**Results for films with (11-20) faces that contain phosphorus: electron affinity, ionisation energy and band gap**

The following 15 films with (11-20) faces that contain phosphorus were calculated with HSE06@PBE in GPAW, and the table gives their electron affinity, ionisation energy and band gap. The calculations were performed on structures previously relaxed with PBE.

```json
[
  {"crystal": "AlGaIn2P4(11-20)", "crystal structure": "P3m1", "film": "4.0 Å", "electron affinity (eV)": 3.4, "ionisation energy (eV)": 6.196, "band gap (eV)": 2.8},
  {"crystal": "GaP(11-20)", "crystal structure": "wurtzite", "film": "9.7 Å", "electron affinity (eV)": 3.6, "ionisation energy (eV)": 5.907, "band gap (eV)": 2.3},
  {"crystal": "Ga2AsP(11-20)", "crystal structure": "P3m1", "film": "7.9 Å", "electron affinity (eV)": 3.5, "ionisation energy (eV)": 5.724, "band gap (eV)": 2.2},
  {"crystal": "Al2InP3(11-20)", "crystal structure": "P3m1", "film": "8.0 Å", "electron affinity (eV)": 3.9, "ionisation energy (eV)": 6.031, "band gap (eV)": 2.1},
  {"crystal": "GaBPN(11-20)", "crystal structure": "R3m", "film": "6.4 Å", "electron affinity (eV)": 3.7, "ionisation energy (eV)": 5.789, "band gap (eV)": 2.1},
  {"crystal": "AlIn2AsP2(11-20)", "crystal structure": "P3m1", "film": "8.3 Å", "electron affinity (eV)": 3.7, "ionisation energy (eV)": 5.700, "band gap (eV)": 2.0},
  {"crystal": "GaAlP2(11-20)", "crystal structure": "R3m", "film": "11.7 Å", "electron affinity (eV)": 4.1, "ionisation energy (eV)": 5.978, "band gap (eV)": 1.9},
  {"crystal": "Ga3AsP2(11-20)", "crystal structure": "P3m1", "film": "7.9 Å", "electron affinity (eV)": 3.8, "ionisation energy (eV)": 5.649, "band gap (eV)": 1.9},
  {"crystal": "Al2AsP(11-20)", "crystal structure": "P3m1", "film": "6.0 Å", "electron affinity (eV)": 4.2, "ionisation energy (eV)": 5.996, "band gap (eV)": 1.8},
  {"crystal": "BP(11-20)", "crystal structure": "wurtzite", "film": "14.4 Å", "electron affinity (eV)": 4.1, "ionisation energy (eV)": 5.580, "band gap (eV)": 1.5},
  {"crystal": "GaBP2(11-20)", "crystal structure": "P3m1", "film": "8.8 Å", "electron affinity (eV)": 4.0, "ionisation energy (eV)": 5.341, "band gap (eV)": 1.3},
  {"crystal": "InBSbP(11-20)", "crystal structure": "P3m1", "film": "7.9 Å", "electron affinity (eV)": 3.7, "ionisation energy (eV)": 4.983, "band gap (eV)": 1.3},
  {"crystal": "Al2GaP3(11-20)", "crystal structure": "P3m1", "film": "5.8 Å", "electron affinity (eV)": 4.9, "ionisation energy (eV)": 6.082, "band gap (eV)": 1.2},
  {"crystal": "GaInP2(11-20)", "crystal structure": "R3m", "film": "6.1 Å", "electron affinity (eV)": 4.5, "ionisation energy (eV)": 5.706, "band gap (eV)": 1.2},
  {"crystal": "AlGa2P3(11-20)", "crystal structure": "P3m1", "film": "5.8 Å", "electron affinity (eV)": 4.8, "ionisation energy (eV)": 5.995, "band gap (eV)": 1.2}
]
```

The band gap and the electron affinity broadly move in opposite directions: a larger band gap usually comes with a smaller electron affinity. A counterexample is GaAlP2(11-20) against InBSbP(11-20): its band gap is larger (1.9 eV against 1.3 eV), but its electron affinity of 4.1 eV is larger than the 3.7 eV of InBSbP(11-20).